Calculated defect formation energy and outward shift of the neighbours of boron vacancies in crystals that contain boron

For 16 boron vacancies in crystals that contain boron, the defect formation energy and outward shift of the neighbours were calculated with PET-MAD-S 1.6 in UPET 0.3.1. The values are given below.

```
crystal        crystal structure                                     defect  defect formation energy (eV)  mean outward shift of neighbours (Å)
B12BiSb2As3P6                 Pm  B vacancy (site 4 of 9), cell of 23 atoms                          1.47                                  0.01
WB4                         Immm                B vacancy, cell of 39 atoms                          1.87                                  0.08
WB2                     P6_3/mmc  B vacancy (site 2 of 3), cell of 47 atoms                         -0.80                                 -0.07
GaB2As3                     Imm2                B vacancy, cell of 29 atoms                          2.49                                 -0.01
MoB2                    P6_3/mmc  B vacancy (site 3 of 3), cell of 47 atoms                         -0.04                                 -0.05
CaZrPt6B                    P4mm                B vacancy, cell of 35 atoms                          1.26                                 -0.13
ZrB2                      P6/mmm                B vacancy, cell of 23 atoms                          2.74                                  0.09
W2B                       I4/mcm                B vacancy, cell of 23 atoms                          1.02                                 -0.02
TiNbB2                      Amm2  B vacancy (site 2 of 2), cell of 27 atoms                          3.18                                  0.11
CrWB8                       C2/m  B vacancy (site 1 of 4), cell of 29 atoms                          2.25                                  0.09
Ru2B3                   P6_3/mmc  B vacancy (3-fold site), cell of 39 atoms                          0.83                                 -0.06
ScNbB2                    Pmn2_1  B vacancy (site 2 of 2), cell of 31 atoms                          2.92                                  0.17
Ga3BSbP3                    P3m1                B vacancy, cell of 31 atoms                         -1.48                                 -0.24
NbB2                      P6/mmm                B vacancy, cell of 23 atoms                         -0.65                                  0.03
InBP2                        R3m                B vacancy, cell of 27 atoms                         -1.10                                 -0.33
LuNi2B2C                  I4/mmm                B vacancy, cell of 29 atoms                          2.33                                 -0.15
```

As a rule, the defect formation energy rises with the outward shift of the neighbours in this table. An exception is the B vacancy in NbB2: its outward shift of the neighbours is larger than that of the B vacancy in LuNi2B2C (0.03 Å against -0.15 Å), yet its defect formation energy is lower (-0.65 eV against 2.33 eV). Averaged over the 3 crystals that contain phosphorus, the outward shift of the neighbours is -0.19 Å. Over the remaining crystals it is 0.01 Å. Neutral defects are assumed throughout. The energies are referred to exchange of atoms with the pure elements.